This entry covers 11 sulfur-doped crystals. Their substitution energy, distance to the site's neighbours and change in volume per atom come from SevenNet-0+D3(BJ) calculations run in SevenNet.

<table>
<tr><th>crystal</th><th>crystal structure</th><th>defect</th><th>substitution energy (eV)</th><th>mean distance to neighbours (Å)</th><th>change in volume (%)</th></tr>
<tr><td>Al2AsP</td><td>R3m</td><td>S-doped, +1.2% biaxial strain in the (0001) plane, cell of 28 atoms</td><td>-0.93</td><td>2.38</td><td>-1.0</td></tr>
<tr><td>In3AgP2Te2</td><td>P-4m2</td><td>S-doped, cell of 32 atoms</td><td>-0.80</td><td>2.63</td><td>0.3</td></tr>
<tr><td>Al6Sb2As3P</td><td>Cm</td><td>S-doped, cell of 24 atoms</td><td>-0.75</td><td>2.38</td><td>-1.7</td></tr>
<tr><td>BiSe</td><td>P-3m1</td><td>S-doped, cell of 36 atoms</td><td>-0.08</td><td>2.77</td><td>-0.5</td></tr>
<tr><td>MnBi2Te2Se2</td><td>Cm</td><td>S-doped, cell of 28 atoms</td><td>0.03</td><td>2.77</td><td>-0.4</td></tr>
<tr><td>SbSeI</td><td>P2_1/c</td><td>S-doped, cell of 36 atoms</td><td>0.88</td><td>2.55</td><td>-1.0</td></tr>
<tr><td>Si3Ge3N8</td><td>P-6</td><td>S-doped, cell of 28 atoms</td><td>1.51</td><td>2.21</td><td>3.5</td></tr>
<tr><td>PbO2</td><td>Pbcn</td><td>S-doped, cell of 24 atoms</td><td>2.00</td><td>2.53</td><td>5.0</td></tr>
<tr><td>LaClO</td><td>P4/nmm</td><td>S-doped, cell of 24 atoms</td><td>2.74</td><td>3.48</td><td>-0.3</td></tr>
<tr><td>CsCl</td><td>rock salt</td><td>S-doped, cell of 32 atoms</td><td>3.03</td><td>3.35</td><td>0.9</td></tr>
<tr><td>Si3N4</td><td>P31c</td><td>S-doped, cell of 28 atoms</td><td>3.20</td><td>2.14</td><td>3.6</td></tr>
</table>

The highest substitution energy belongs to S-doped Si3N4, and the lowest to S-doped Al2AsP. Crystals with a higher substitution energy mostly have a larger change in volume per atom as well.

It does not hold for S-doped SbSeI and S-doped In3AgP2Te2. Here the crystal with the higher substitution energy, S-doped SbSeI (0.88 eV against -0.80 eV), is also the one whose change in volume per atom is smaller (-1.0 % against 0.3 %). Likewise, S-doped LaClO does not follow the pattern relative to S-doped Si3Ge3N8. Its substitution energy is higher (2.74 eV, compared with 1.51 eV for S-doped Si3Ge3N8), and yet its change in volume per atom of -0.3 % is smaller than the value of 3.5 % for S-doped Si3Ge3N8. Averaged over the 3 crystals that contain phosphorus, the substitution energy is -0.83 eV. For the rest it is 1.66 eV.

The defects are neutral, and their energies are for atoms exchanged with the pure elements.